# Results for crystals of three elements: densities of states near the Fermi level

This page collects calculated densities of states near the Fermi level for 16 crystals of three elements. The calculations used SCAN+rVV10 as implemented in VASP 6.6.1. All calculations start from structures relaxed with r2SCAN. The mean atomic mass is not a calculated result. It follows from the formula.

```
crystal	DOS within 0.2 eV of the Fermi level (states/eV per atom)	mean atomic mass (u)
TlCuTe2 (I-42d)	0.1	130.78
Sr3Mn2O5 (Immm)	0.1	45.27
GaNi5P (P4/mmm)	0.2	56.31
In3SbTe2 (Immm)	0.3	120.24
Ti3Al2Mo (P-3m1)	0.4	48.92
Ta5RuW4 (P4/mmm)	0.5	174.12
Al2Ni5Pt (I4/mmm)	0.5	67.81
Ba2IrO4 (I4/mmm)	0.5	75.84
Al2Ni5Pd (I4/mmm)	0.5	56.73
Sc2TeSe (R-3m)	0.6	74.12
NiAuSn (I4/mmm)	0.7	124.79
Ti3MoGe2 (P-3m1)	0.7	64.14
CaNiGe (P4/nmm)	0.7	57.13
Ti2TaBi (P4/mmm)	0.8	121.42
Nb2NiPt (P2/m)	0.9	109.90
Ti3Cu2Mo (P-3m1)	1.0	61.11
```

Similar mean atomic masses do not imply similar densities of states near the Fermi level: In3SbTe2 and Ti2TaBi have mean atomic masses of 120.24 u and 121.42 u but densities of states near the Fermi level of 0.3 states/eV per atom and 0.8 states/eV per atom. We see no clear link between the mean atomic mass and the density of states near the Fermi level among these crystals. Among the 4 crystals that contain titanium, the density of states near the Fermi level averages 0.7 states/eV per atom. The other crystals average 0.5 states/eV per atom.